Computed minimum direct gaps for a set of crystals of space group Pmm2

The following table reports calculated minimum direct gaps for 9 crystals of space group Pmm2. The calculations were made with WC, and Elk was used throughout. Structural relaxation preceded these calculations and was carried out with PBEsol. Unlike the other columns, the mean atomic mass requires no calculation, being fixed by the formula.

| crystal | minimum direct gap (eV) | mean atomic mass (u) |
|---|---|---|
| HgPbSeS | 0.9 | 129.71 |
| ZrHfSe2O2 | 0.6 | 76.61 |
| AlInAsP | 1.0 | 61.92 |
| YAgSO | 1.1 | 61.21 |
| Al4SbAsP2 | 0.6 | 45.82 |
| KYSO | 1.7 | 44.02 |
| NaYSO | 2.0 | 39.99 |
| Si7Sn | 0.3 | 39.41 |
| Si7Ge | 0.6 | 33.65 |

At the upper end of the range in minimum direct gap stands NaYSO, with 2.0 eV. At the lower end stands Si7Sn, with 0.3 eV. No clear relation between the minimum direct gap and the mean atomic mass can be discerned in this table. The 3 crystals that contain yttrium have a mean minimum direct gap of 1.6 eV, while the remaining crystals have a mean of 0.7 eV.